Below you'll find 9 crystals of space group Cc that contain nitrogen with their effective electron mass, lattice parameter c, volume per atom and minimum direct gap. These are calculated values. The method was r2SCAN, run in the unnamed plane-wave code.

| crystal | electron mass (mₑ) | c (Å) | volume per atom (Å³) | minimum direct gap (eV) |
|---|---|---|---|---|
| ZrSiN2O | 2.3 | 5.346 | 15.372 | 3.81 |
| TiGeN2O | 2.1 | 5.241 | 15.369 | 3.07 |
| HfSiN2O | 0.5 | 5.341 | 15.112 | 4.16 |
| Hf3Ge3N8 | 0.5 | 6.421 | 14.548 | 2.88 |
| HfSi2N4 | 0.5 | 5.690 | 10.679 | 2.54 |
| SiSnN2O | 0.4 | 5.211 | 14.880 | 2.94 |
| Ge2SiN4 | 0.3 | 5.781 | 10.671 | 3.28 |
| SiGe5N8 | 0.3 | 5.887 | 12.021 | 3.37 |
| Ge3Sn3N8 | 0.2 | 6.273 | 14.423 | 1.65 |

The volume per atom ranges from 10.671 Å³ for Ge2SiN4 to 15.372 Å³ for ZrSiN2O. Crystals with a larger volume per atom mostly have a larger effective electron mass as well. It is a tendency, not a strict rule.

Compare SiSnN2O with HfSi2N4. SiSnN2O has the larger volume per atom of the two, 14.880 Å³ against 10.679 Å³. Its effective electron mass is still smaller, 0.4 mₑ against 0.5 mₑ. The 4 crystals that contain oxygen have a mean volume per atom of 15.183 Å³. The others average 12.468 Å³.